**Crystals of space group P-62m: mean nearest-neighbour distance and net spin moment per atom**

None of the values in this table are measured. The mean nearest-neighbour distance and net spin moment per atom of these 11 crystals of space group P-62m come from PBE calculations carried out in VASP. One column is not a result of the calculations at all: the mean atomic mass is given by the formula.

| crystal | mean nearest-neighbour distance (Å) | mean atomic mass (u) | net moment per atom (μB) |
|---|---|---|---|
| Fe3Pt3SbAs2 | 2.5944 | 113.8 | 0.90 |
| CoMoGe | 2.4418 | 75.8 | 0.45 |
| VNiSi | 2.3609 | 45.9 | 0.23 |
| Co2NiIrAs2 | 2.3816 | 86.4 | 0.16 |
| CrFeNi2P2 | 2.2544 | 47.9 | 0.55 |
| Ti3Co3Si2Ge | 2.4183 | 49.9 | 0.02 |
| ScFeGe | 2.5826 | 57.8 | 0.60 |
| Fe2P | 2.2614 | 47.6 | 0.99 |
| ZrHfMn2Si2 | 2.5448 | 72.6 | 0.56 |
| VIrSi | 2.4489 | 90.4 | 0.45 |
| FePtAs | 2.5039 | 108.6 | 0.94 |

The mean nearest-neighbour distance runs from 2.2544 Å for CrFeNi2P2 up to 2.5944 Å for Fe3Pt3SbAs2. You will see that mean atomic mass and mean nearest-neighbour distance tend to rise together: where the mean atomic mass is higher, the mean nearest-neighbour distance is mostly larger as well. Co2NiIrAs2 and ScFeGe run against this: Co2NiIrAs2 has the higher mean atomic mass (86.4 u against 57.8 u), yet its mean nearest-neighbour distance is smaller (2.3816 Å against 2.5826 Å).